Crystals of space group Cm that contain oxygen with their computed Debye temperature, shear modulus and minimum optical phonon frequency

Here you will find 11 crystals of space group Cm that contain oxygen with their Debye temperature, shear modulus and minimum optical phonon frequency, each value calculated using MACE-MPA-0 as implemented in MACE.

```json
[
  {"crystal": "MgZn3Cd2O6", "elastic Debye temperature (K)": 330.4, "shear modulus (GPa)": 30, "min. optical phonon at Γ (cm⁻¹)": 54},
  {"crystal": "La2SiGeO7", "elastic Debye temperature (K)": 343.9, "shear modulus (GPa)": 31, "min. optical phonon at Γ (cm⁻¹)": 57},
  {"crystal": "Y2HfGeO7", "elastic Debye temperature (K)": 350.8, "shear modulus (GPa)": 36, "min. optical phonon at Γ (cm⁻¹)": 94},
  {"crystal": "YAl2GaO6", "elastic Debye temperature (K)": 402.9, "shear modulus (GPa)": 32, "min. optical phonon at Γ (cm⁻¹)": 83},
  {"crystal": "ScAlIn2O6", "elastic Debye temperature (K)": 427.6, "shear modulus (GPa)": 46, "min. optical phonon at Γ (cm⁻¹)": 65},
  {"crystal": "Y2TiSiO7", "elastic Debye temperature (K)": 438.6, "shear modulus (GPa)": 39, "min. optical phonon at Γ (cm⁻¹)": 108},
  {"crystal": "LuNb2AlO8", "elastic Debye temperature (K)": 442.9, "shear modulus (GPa)": 52, "min. optical phonon at Γ (cm⁻¹)": 88},
  {"crystal": "Mg3CuO4", "elastic Debye temperature (K)": 463.7, "shear modulus (GPa)": 35, "min. optical phonon at Γ (cm⁻¹)": 82},
  {"crystal": "Y2SiGeO7", "elastic Debye temperature (K)": 478.3, "shear modulus (GPa)": 50, "min. optical phonon at Γ (cm⁻¹)": 98},
  {"crystal": "MgGeO3", "elastic Debye temperature (K)": 515.2, "shear modulus (GPa)": 52, "min. optical phonon at Γ (cm⁻¹)": 102},
  {"crystal": "Sc2SiGeO7", "elastic Debye temperature (K)": 580.3, "shear modulus (GPa)": 60, "min. optical phonon at Γ (cm⁻¹)": 92}
]
```

At 580.3 K, Sc2SiGeO7 tops the table in Debye temperature, while MgZn3Cd2O6 sits at the bottom with 330.4 K. As a rough rule in this set, the higher the shear modulus, the higher the Debye temperature, with some pairs breaking the pattern. ScAlIn2O6 runs against this trend. Its shear modulus is higher than that of Mg3CuO4 (46 GPa against 35 GPa), yet its Debye temperature is lower (427.6 K against 463.7 K).

A word of caution: whether all of these crystals can be made is not something these calculations show. Some of them have never left the paper.